# Calculated density, density of states near the Fermi level and volume per atom of crystals of two elements

Using VASP and PBE+D3(BJ), we calculated the density, density of states near the Fermi level and volume per atom for 12 crystals of two elements, and the table shows the results.

```
crystal  structure  density (g/cm³)  DOS within 0.2 eV of the Fermi level (states/eV per atom)  volume per atom (Å³)
RuSe2    CdI2 type              7.6                                                      1.232                  18.8
ZrSe3       P2_1/m              5.9                                                      0.101                  23.1
LiLu     CsCl type              6.7                                                      0.998                  22.7
In3Ag        P-3m1              8.0                                                      0.448                  23.4
WSi2        I4/mmm             10.0                                                      0.083                  13.3
NaGa4       I4/mmm              5.1                                                      0.212                  19.7
CuCl2       P2_1/c              3.9                                                      0.745                  19.2
TiBr2    CdI2 type              5.1                                                      0.785                  22.6
AuO2      fluorite             11.1                                                      0.831                  11.4
SiC        WC type              3.8                                                      0.286                   8.8
AgF2        rutile              5.4                                                      0.633                  14.9
InSb          C2/m              7.4                                                      0.521                  26.4
```

RuSe2 has the highest density of states near the Fermi level in the table, at 1.232 states/eV per atom, and WSi2 the lowest, at 0.083 states/eV per atom. Whatever the density, the density of states near the Fermi level seems to go its own way in this table.